Calculated values: Drude plasma energy and volume per atom of crystals that contain niobium

The following 9 crystals that contain niobium are shown with Drude plasma energy and volume per atom. The calculations used PBEsol and were run in the unnamed code. The mean atomic mass was not calculated with the other values. It is taken from the formula.

```
crystal   structure  Drude plasma energy (eV)  mean atomic mass (u)  volume per atom (Å³)
Nb3Pd          Cmmm                     6.095                    96                  16.7
NbMo         P4/nmm                     8.159                    94                  16.3
TiNbMo2       F-43m                     7.709                    83                  15.8
Hf2NbN3       P-3m1                     8.213                    82                  11.1
NbAlRhMo       P4mm                     4.212                    80                  15.2
TiNbMo         I4mm                     5.503                    79                  16.2
Nb2C           Pnnm                     4.080                    66                  13.7
Nb2AlC          R3m                     4.711                    56                  14.3
NbSiC2         P3m1                     4.109                    36                  12.1
```

The Drude plasma energy ranges from 4.080 eV for Nb2C to 8.213 eV for Hf2NbN3. The Drude plasma energy and the mean atomic mass tend to go together. A higher Drude plasma energy usually comes with a higher mean atomic mass. This does not hold for Hf2NbN3 and Nb3Pd. Hf2NbN3 has the higher Drude plasma energy of the two, 8.213 eV against 6.095 eV. Its mean atomic mass of 82 u is lower than the 96 u of Nb3Pd. Nb2C and NbSiC2 nearly match in Drude plasma energy, at 4.080 eV and 4.109 eV. They differ clearly in mean atomic mass, at 66 u and 36 u. The mean Drude plasma energy is 4.300 eV for the 3 crystals that contain carbon and 6.649 eV for the rest.